Formation energies in crystals of three elements, calculated values

The formation energies shown for these 12 crystals of three elements come from PBE calculations run in GPAW 26.7.0. Unlike the other columns, the mean atomic mass follows directly from the formula.

```
crystal   structure  mean atomic mass (u)  formation energy (eV/atom)
Ni3OsB4          Pm                  51.2                       -0.20
MnCrP        P4/nmm                  46.0                       -0.41
ZrTaGe2        R-3m                 104.4                       -0.35
Sn2TeSe      P4/mmm                 111.0                       -0.32
MnNi2Ge     Heusler                  61.2                       -0.21
HfNbO4       P2_1/m                  55.9                       -2.90
Cd3SeS2       P-3m1                  80.1                       -0.50
ZnSnN2         P3m1                  53.0                        0.17
GaInAs2          C2                  83.6                       -0.29
Mg6Bi3Sb         Cm                  89.5                       -0.26
In6CS         P-6m2                  91.6                        0.45
BeSiN2         P3m1                  16.3                       -0.99
```

No clear link between the formation energy and the mean atomic mass appears in these data. Of the crystals listed, In6CS has the highest formation energy, at 0.45 eV/atom, and HfNbO4 the lowest, at -2.90 eV/atom.